For 7 crystals of space group Fm-3m that contain bromine, the band gaps were calculated in GPAW with LDA, and the table collects the results. Before these calculations, the crystal structures were relaxed with r2SCAN. The mean atomic mass came from the formula, not from the calculations.

```
crystal	band gap (eV)	mean atomic mass (u)
Cs2TeBr6	1.954	97.0
Cs2SeBr6	1.685	91.6
Cs2PtBr6	1.182	104.5
Cs2AgBiBr6	1.091	106.2
Rb2SnBr6	1.074	85.5
Cs2SeBrF6	0.000	53.9
Cs2SBrF6	0.000	49.2
```

Crystals with a higher mean atomic mass mostly had a larger band gap as well. Cs2AgBiBr6 and Cs2TeBr6 went against this. Cs2AgBiBr6 had the higher mean atomic mass, 106.2 u against 97.0 u, but its band gap, 1.091 eV, was smaller than the 1.954 eV of Cs2TeBr6.

These calculations did not show whether all of these crystals can be made, and some exist only on paper.